# Young's modulus, elastic constant C44 and volume per atom for a set of crystals of three elements

We have now completed LDA calculations in VASP 6.6.1 for 6 crystals of three elements, and the table below gives the resulting Young's modulus, elastic constant C44 and volume per atom for each of them.

| crystal | structure | Young's modulus (GPa) | C44 (GPa) | volume per atom (Å³) |
|---|---|---|---|---|
| Al2SbAs | P3m1 | 84 | 26 | 25.5 |
| Ga3SbAs2 | P3m1 | 95 | 35 | 24.0 |
| Al2InP3 | P3m1 | 107 | 37 | 21.6 |
| Al2AuPd | Heusler | 104 | 69 | 14.6 |
| FeCo2Ni | P4/mmm | 298 | 184 | 10.1 |
| MgTiB4 | P6/mmm | 387 | 89 | 8.8 |

The largest volume per atom in the table belongs to Al2SbAs (25.5 Å³), and the smallest to MgTiB4 (8.8 Å³). In most cases, the crystals whose volume per atom is larger are those whose Young's modulus is lower. Against this trend, Al2InP3 combines a larger volume per atom than Al2AuPd (21.6 Å³ versus 14.6 Å³) with a Young's modulus that is higher (107 GPa versus 104 GPa). The 3 crystals that contain aluminium have a mean volume per atom of 20.6 Å³, against 14.3 Å³ for the remaining ones.